Data on films that contain gallium: density of states near the Fermi level and surface energy

Calculations with PBEsol in VASP gave the density of states near the Fermi level and surface energy listed here for 14 films that contain gallium.

```
crystal          crystal structure    film  DOS within 0.2 eV of the Fermi level (states/eV per atom)  surface energy (J/m²)
AlGaNi4Re2(100)               C2/m   3.5 Å                                                        1.4                  2.523
Ga2RhRu(110)               Heusler   4.2 Å                                                        1.3                  2.056
GaFe3(111)              Cu3Au type   4.2 Å                                                        1.2                  2.143
AlGaCo2(110)                P4/mmm   6.0 Å                                                        0.9                  2.102
SrAlGa(11-20)                P-6m2  10.9 Å                                                        0.9                  1.103
HfGaCo(10-10)                P-62m  17.9 Å                                                        0.8                  2.430
MnGaNi2(100)                I4/mmm   3.7 Å                                                        0.6                  2.044
GaIn2(001)                  I4/mmm   6.3 Å                                                        0.6                  0.486
Ga3Ir(100)                P4_2/mnm   6.5 Å                                                        0.5                  1.633
LaGaSb2(110)                C222_1  12.8 Å                                                        0.4                  0.967
GaMo4Se8(001)                F-43m  10.1 Å                                                        0.4                  0.442
Ga3SbS4(100)                I4/mmm  13.5 Å                                                        0.4                  0.224
GaInSb2(010)                    Cm   8.5 Å                                                        0.4                  0.435
Ga3InC3(11-20)               P-6m2   6.9 Å                                                        0.3                  1.472
```

Of all entries, AlGaNi4Re2(100) has the highest density of states near the Fermi level (1.4 states/eV per atom) and Ga3InC3(11-20) the lowest (0.3 states/eV per atom). Across the table, the density of states near the Fermi level tends to be higher in crystals whose surface energy is higher. HfGaCo(10-10) and Ga2RhRu(110) go against this tendency. The surface energy of HfGaCo(10-10) is higher (2.430 J/m² against 2.056 J/m²), yet its density of states near the Fermi level is lower: 0.8 states/eV per atom against 1.3 states/eV per atom. Another case runs against the trend: MnGaNi2(100) has a higher surface energy than SrAlGa(11-20) (2.044 J/m² and 1.103 J/m²), but the density of states near the Fermi level of MnGaNi2(100) is lower, with 0.6 states/eV per atom against 0.9 states/eV per atom. The surface energy hardly differs between Ga2RhRu(110) (2.056 J/m²) and MnGaNi2(100) (2.044 J/m²), while the density of states near the Fermi level does: 1.3 states/eV per atom against 0.6 states/eV per atom.